# Net spin moment per atom, density and volume per atom across crystals that contain barium

Using VASP with PBEsol, we calculated the net spin moment per atom, density and volume per atom of 19 crystals that contain barium. The table summarises these values.

| crystal | net moment per atom (μB) | density (g/cm³) | volume per atom (Å³) |
|---|---|---|---|
| BaFePbBiO6 (F-43m) | 0.30 | 8.518 | 13.8 |
| BaMnPd2 (P4/mmm) | 1.13 | 8.358 | 20.1 |
| Ba2SrRu3O9 (P4/mmm) | 0.27 | 7.202 | 12.4 |
| BaEuCoAgAs2 (Pmm2) | 1.23 | 7.191 | 23.3 |
| BaMnBiP (I4/mmm) | 0.00 | 6.856 | 26.2 |
| BaZrFe2O6 (P4/mmm) | 0.50 | 6.798 | 10.7 |
| BaCo2AsP (I4mm) | 0.11 | 6.631 | 18.1 |
| Ba2NdNbO6 (C2/m) | 0.30 | 6.594 | 15.3 |
| BaEuZr2O6 (P4/mmm) | 0.70 | 6.568 | 14.4 |
| Ba2TiMnO6 (Fm-3m) | 0.30 | 6.537 | 12.0 |
| Ba2CrNiO6 (P4/mmm) | 0.09 | 6.441 | 12.4 |
| BaMnO3 (R3m) | 0.20 | 6.383 | 12.5 |
| BaSrLaRuO6 (R3) | 0.30 | 6.208 | 15.0 |
| BaCr2Sb2S (P4/mmm) | 1.15 | 6.118 | 23.4 |
| Ba2SrRuSe6 (R-3) | 0.21 | 5.586 | 27.9 |
| Ba3VMnO8 (R3m) | 0.15 | 5.311 | 15.5 |
| BaCoF4 (Cmc2_1) | 0.50 | 5.164 | 14.6 |
| Ba2EuSi6 (P-3m1) | 0.77 | 4.784 | 23.0 |
| BaFe2S4 (P6_322) | 0.00 | 3.694 | 24.2 |

Knowing the net spin moment per atom of a crystal here tells us little about its density. The 3 crystals that contain europium have a mean net spin moment per atom of 0.90 μB, while the others have a mean of 0.34 μB. The net spin moment per atom of BaMnPd2 (1.13 μB) is close to that of BaCr2Sb2S (1.15 μB). Their density, however, is quite different, 8.358 g/cm³ for BaMnPd2 and 6.118 g/cm³ for BaCr2Sb2S.